Gap between filled and empty levels and maximum atomic spin moment of point defects in crystals that contain caesium

Each row is one of 6 point defects in crystals that contain caesium, with its calculated gap between filled and empty levels and maximum atomic spin moment. The method was PBE, and the program was CP2K 2026.2. The geometries come from an earlier relaxation with PBEsol.

| crystal | crystal structure | defect | gap between filled and empty levels (eV) | max. spin moment of an atom (μB) |
|---|---|---|---|---|
| CsYO2 | P6_3/mmc | O vacancy, cell of 31 atoms | 0.0 | 0.000 |
| CsRbIn2Te4 | C2 | As-doped, cell of 32 atoms | 0.2 | 0.747 |
| CsI | rock salt | Cs vacancy, cell of 31 atoms | 0.0 | 0.138 |
| Cs2HfCl6 | Fm-3m | Hf vacancy, cell of 35 atoms | 1.0 | 0.796 |
| CsMnSb | P4/nmm | Bi-doped, cell of 24 atoms | 0.6 | 4.484 |
| Cs2SiAsP | Ima2 | P-on-Si antisite, cell of 30 atoms | 0.1 | 0.237 |

Where the maximum atomic spin moment is larger, the gap between filled and empty levels is mostly larger too. Compare Bi-doped CsMnSb with the Hf vacancy in Cs2HfCl6. The maximum atomic spin moment is 4.484 μB for Bi-doped CsMnSb and 0.796 μB for the Hf vacancy in Cs2HfCl6. The gap between filled and empty levels is 0.6 eV and 1.0 eV. So Bi-doped CsMnSb has the larger maximum atomic spin moment and yet the smaller gap between filled and empty levels.